For 7 films with (11-20) faces we now have electron affinity and band gap, calculated at the LDA level in VASP. They are all in the table. Structures come from an earlier relaxation with r2SCAN.

| crystal | crystal structure | film | electron affinity (eV) | band gap (eV) |
|---|---|---|---|---|
| GaInAs2(11-20) | R3m | 6.2 Å | 4.87 | 0.344 |
| SrGaSiH(11-20) | P3m1 | 8.3 Å | 3.63 | 0.458 |
| SrCuAs(11-20) | P6_3/mmc | 8.4 Å | 3.20 | 0.465 |
| Na2PdC2(11-20) | P-3m1 | 8.9 Å | 3.39 | 0.638 |
| CdTe(11-20) | wurtzite | 11.5 Å | 4.23 | 1.327 |
| MgZnTe2(11-20) | R3m | 8.8 Å | 3.74 | 1.963 |
| Mg4Se3S(11-20) | P-6m2 | 8.9 Å | 3.54 | 2.118 |

Knowing the band gap here doesn't tell you much about the electron affinity. Of all crystals in the table, GaInAs2(11-20) has the largest electron affinity (4.87 eV) and SrCuAs(11-20) the smallest electron affinity (3.20 eV).